# Computed shear modulus, density and Debye temperature for crystals that contain lead

The table lists 9 crystals that contain lead with their shear modulus, density and Debye temperature. All values were calculated with PET-OMAD-S+D3(BJ) in UPET.

| crystal | structure | shear modulus (GPa) | density (g/cm³) | elastic Debye temperature (K) |
|---|---|---|---|---|
| CaMgPb2P4 | I-4 | 9.33 | 4.59 | 159.86 |
| Si5PbN8 | Pm | 86.79 | 4.88 | 625.06 |
| Cs4Pb4BrCl11 | Pm | 9.33 | 4.92 | 145.98 |
| Si5PbC6 | P31m | 151.13 | 5.20 | 792.72 |
| Cs2SnPbI6 | Pmc2_1 | 7.73 | 5.66 | 113.97 |
| Zr3HfPb4S12 | Pm | 28.56 | 6.47 | 249.24 |
| ZrHfPb2S6 | Pmc2_1 | 28.66 | 6.82 | 243.31 |
| SiGePbN4 | Pm | 58.10 | 6.85 | 417.45 |
| ZrHf3Pb4S12 | Pm | 27.46 | 7.16 | 232.38 |

As a tendency, the shear modulus is higher in crystals whose Debye temperature is higher. Compare Zr3HfPb4S12 with ZrHfPb2S6. The Debye temperature is 249.24 K for Zr3HfPb4S12 and 243.31 K for ZrHfPb2S6. The shear modulus is 28.56 GPa for Zr3HfPb4S12 and 28.66 GPa for ZrHfPb2S6, so it is lower for the crystal with the higher Debye temperature. Si5PbC6 has the highest shear modulus in the table, 151.13 GPa. Cs2SnPbI6 has the lowest, 7.73 GPa. The 3 crystals that contain silicon have a mean shear modulus of 98.67 GPa. The others have a mean of 18.51 GPa.